Change in volume per atom, distance to the site's neighbours and gap between filled and empty levels of point defects in crystals that contain lithium

The following table contains calculated change in volume per atom, distance to the site's neighbours and gap between filled and empty levels for 7 point defects in crystals that contain lithium. All calculations used r2SCAN+D3(BJ) and were run in the unnamed code.

| crystal | crystal structure | defect | change in volume (%) | mean distance to neighbours (Å) | gap between filled and empty levels (eV) |
|---|---|---|---|---|---|
| LiF | rock salt | Cl-doped, cell of 54 atoms | 4.474 | 2.2011 | 9.1 |
| Li7TaO6 | R3 | S-doped, cell of 56 atoms | 3.371 | 2.2837 | 4.2 |
| LiNbO3 | R3c | Ir-doped, cell of 40 atoms | −0.947 | 1.9608 | 0.0 |
| NaLiNb2O6 | R3 | N-doped, cell of 40 atoms | 0.498 | 2.1935 | 1.0 |
| LiTaO3 | R3c | Ag-doped, cell of 70 atoms | −0.294 | 2.0068 | 1.4 |
| Li2O | antifluorite | H-doped, cell of 48 atoms | 2.066 | 2.0781 | 0.0 |
| LiAsSe2 | C2/m | P-doped, cell of 32 atoms | −0.485 | 2.3263 | 0.4 |

Across the table, the change in volume per atom is largest for Cl-doped LiF (4.474 %) and smallest for Ir-doped LiNbO3 (−0.947 %). As a rule, though not in every case, the gap between filled and empty levels is larger for crystals whose change in volume per atom is larger. A comparison of H-doped Li2O and Ag-doped LiTaO3 runs against this tendency. H-doped Li2O has the larger change in volume per atom of the two (2.066 % against −0.294 %), while its gap between filled and empty levels (0.0 eV) is smaller than that of Ag-doped LiTaO3 (1.4 eV).